Calculated volume per atom and band gap of crystals that contain sulfur

The 12 crystals that contain sulfur in the following table are characterised by their volume per atom and band gap, each value being the result of a calculation with PBEsol in SIESTA.

```
crystal,volume per atom (Å³),band gap (eV)
Ti3FeS6 (R-3),15.60,0.00
ScZr3S4 (Pm-3m),17.21,0.00
ScCuS2 (P3m1),17.67,0.82
Ga6SbPS4 (C2/m),18.61,0.00
TaSF2 (P4/mmm),19.04,0.00
Hf3SnS8 (I-42m),20.04,0.85
Zn2GaAgS4 (Pmn2_1),20.55,1.68
BaCdC2S2N2Cl2 (Pm),21.46,2.38
YPbS2 (P4/mmm),23.36,0.00
Rb2PtS2 (Immm),25.31,1.10
NaGaSnS4 (I-4),25.49,2.44
Ba2GeTeSe2S (Pm),31.28,0.89
```

The band gap and the volume per atom tend to go together: where the band gap is larger, the volume per atom is mostly larger as well. Compare ScCuS2 and YPbS2. Although the band gap of ScCuS2 is larger (0.82 eV against 0.00 eV), its volume per atom (17.67 Å³) is smaller than the 23.36 Å³ of YPbS2. Another departure occurs between BaCdC2S2N2Cl2 and Ba2GeTeSe2S. Here BaCdC2S2N2Cl2 combines the larger band gap, 2.38 eV as against 0.89 eV, with a volume per atom of 21.46 Å³ that is smaller than that of Ba2GeTeSe2S (31.28 Å³).